The table lists formation energy, maximum zone-centre phonon frequency without LO shift, minimum optical phonon frequency and mean nearest-neighbour distance for 14 crystals that contain calcium. I calculated every value with MACE-MPA-0, running MACE.

<table>
<tr><th>crystal</th><th>structure</th><th>formation energy (eV/atom)</th><th>max. phonon at Γ, no LO shift (cm⁻¹)</th><th>min. optical phonon at Γ (cm⁻¹)</th><th>mean nearest-neighbour distance (Å)</th></tr>
<tr><td>Ca2SbPO6</td><td>Fm-3m</td><td>-2.137</td><td>809.90</td><td>-211.9</td><td>1.9958</td></tr>
<tr><td>CaTiO3</td><td>I4/mcm</td><td>-3.276</td><td>816.45</td><td>-115.9</td><td>2.0609</td></tr>
<tr><td>Ca2HfRuO6</td><td>C2/m</td><td>-2.729</td><td>745.03</td><td>98.5</td><td>2.0877</td></tr>
<tr><td>SrCaScGeO6</td><td>F-43m</td><td>-2.687</td><td>741.88</td><td>-141.5</td><td>2.0990</td></tr>
<tr><td>Ca2ScNbO6</td><td>P4/mmm</td><td>-3.080</td><td>800.38</td><td>-170.4</td><td>2.1306</td></tr>
<tr><td>BaCaTa2O6</td><td>I-42m</td><td>-2.952</td><td>663.87</td><td>-79.4</td><td>2.1746</td></tr>
<tr><td>BaCaHf2O6</td><td>I-42m</td><td>-3.499</td><td>771.08</td><td>-103.4</td><td>2.2038</td></tr>
<tr><td>Sr3CaPtO6</td><td>R-3c</td><td>-2.461</td><td>570.33</td><td>97.2</td><td>2.2361</td></tr>
<tr><td>Ca2ZnO3</td><td>Immm</td><td>-2.502</td><td>447.90</td><td>-120.8</td><td>2.2654</td></tr>
<tr><td>CaCd5O6</td><td>P-62m</td><td>-1.468</td><td>408.55</td><td>66.0</td><td>2.2735</td></tr>
<tr><td>CaSiGe2S5</td><td>Cm</td><td>-0.606</td><td>353.54</td><td>-319.7</td><td>2.3977</td></tr>
<tr><td>Ca2MgTe3</td><td>Cc</td><td>-1.236</td><td>222.51</td><td>32.9</td><td>2.9094</td></tr>
<tr><td>NaCaSb</td><td>P4/nmm</td><td>-0.671</td><td>198.19</td><td>-38.9</td><td>3.1206</td></tr>
<tr><td>CaNdMg4</td><td>F-43m</td><td>-0.092</td><td>271.79</td><td>91.4</td><td>3.2649</td></tr>
</table>

Where the mean nearest-neighbour distance is larger, the maximum zone-centre phonon frequency without LO shift tends to be lower. Ca2ScNbO6 and Ca2HfRuO6 go the other way. The mean nearest-neighbour distance is 2.1306 Å for Ca2ScNbO6 and 2.0877 Å for Ca2HfRuO6, so larger for Ca2ScNbO6, but the maximum zone-centre phonon frequency without LO shift of Ca2ScNbO6 is higher, 800.38 cm⁻¹ against 745.03 cm⁻¹. The same goes for BaCaHf2O6 compared with SrCaScGeO6. Its mean nearest-neighbour distance is larger, 2.2038 Å versus 2.0990 Å, but its maximum zone-centre phonon frequency without LO shift, at 771.08 cm⁻¹, is higher than the 741.88 cm⁻¹ of SrCaScGeO6. In terms of mean nearest-neighbour distance, the range runs from 1.9958 Å for Ca2SbPO6 up to 3.2649 Å for CaNdMg4.

In the phonon table, a negative frequency stands for an imaginary one. This means the structure is not stable in this form.